### Crystals of two elements: Fermi velocity, degree of spin polarisation near the Fermi level and density

The table lists the Fermi velocity, degree of spin polarisation near the Fermi level and density of 14 crystals of two elements. All values were calculated with LDA in SIESTA.

\begin{tabular}{lrrr}
\hline
crystal & mean Fermi velocity (×10⁵ m/s) & degree of spin polarisation (\%) & density (g/cm³) \\
\hline
MnAu2 (I4/mmm) & 8.05 & 2.25 & 15.89 \\
NiAu (R-3m) & 2.84 & 60.26 & 15.45 \\
NiRh2 (P-3m1) & 3.40 & 8.16 & 11.85 \\
NiPd (R-3m) & 2.93 & 74.17 & 11.15 \\
Co3Pd (Pmm2) & 3.14 & 61.68 & 10.47 \\
MnPd (CsCl type) & 5.51 & 48.06 & 9.83 \\
ZnCo (CsCl type) & 2.16 & 70.69 & 9.46 \\
FeNi (Pmmn) & 2.42 & 16.86 & 9.15 \\
CoCu2 (fluorite) & 1.42 & 74.78 & 8.15 \\
CrSb (NiAs type) & 4.34 & 19.77 & 7.59 \\
CoO (rock salt) & 1.77 & 65.69 & 7.32 \\
CoO (P4\_2/mmc) & 1.67 & 56.39 & 6.97 \\
VO2 (fluorite) & 1.55 & 100.00 & 5.43 \\
MnS (P4/nmm) & 2.51 & 23.58 & 4.66 \\
\hline
\end{tabular}

Of all the crystals, VO2 has the highest degree of spin polarisation near the Fermi level (100.00 %). MnAu2 has the lowest degree of spin polarisation near the Fermi level (2.25 %). There is a trend in the table. Crystals with a higher degree of spin polarisation near the Fermi level tend to have a lower Fermi velocity. Compare NiPd with CoO (P4_2/mmc). The degree of spin polarisation near the Fermi level is higher for NiPd (74.17 %) than for CoO (P4_2/mmc) (56.39 %). But the Fermi velocity of NiPd (2.93 ×10⁵ m/s) is higher than that of CoO (P4_2/mmc) (1.67 ×10⁵ m/s).